Here we have calculated the formation energy, volume per atom and density for 8 crystals that contain thallium, using LDA as the method and SIESTA 5.4.2 as the program, and collected the results in a table. One column needs no calculation at all: the mean atomic mass comes straight from the formula of each crystal.

| crystal | structure | formation energy (eV/atom) | mean atomic mass (u) | volume per atom (Å³) | density (g/cm³) |
|---|---|---|---|---|---|
| NaTlF2 | R-3m | −2.372 | 66.34 | 15.3 | 7.18 |
| Sc3TlC | Pm-3m | −0.757 | 70.25 | 17.8 | 6.57 |
| InTlS2 | P6_3/mmc | −0.696 | 95.83 | 22.9 | 6.94 |
| GaTlTeSe | P4/mbm | −0.434 | 120.17 | 26.9 | 7.41 |
| GaTlTeSe | Pm | −0.429 | 120.17 | 27.0 | 7.40 |
| InTlPt | half-Heusler | −0.220 | 171.43 | 22.1 | 12.85 |
| Zr3Tl | Pm-3n | −0.212 | 119.51 | 21.3 | 9.32 |
| TlCuSe2 | I-42d | −0.137 | 106.47 | 25.1 | 7.05 |

The mean atomic mass and the density generally go up together here: where the mean atomic mass is higher, the density is usually higher too. Not every pair follows the trend, however. InTlS2 has a higher mean atomic mass than NaTlF2, with 95.83 u compared with 66.34 u, but its density of 6.94 g/cm³ is lower than the 7.18 g/cm³ of NaTlF2.

The heavier atoms of InTlS2 would, on their own, make it denser than NaTlF2. They are, however, spread over more space, 22.9 Å³ per atom compared with 15.3 Å³, and since density is mean atomic mass over volume per atom, this is why InTlS2 ends up the less dense crystal. If we sort the table by density, InTlPt comes out on top with 12.85 g/cm³, and Sc3TlC sits at the bottom with 6.57 g/cm³.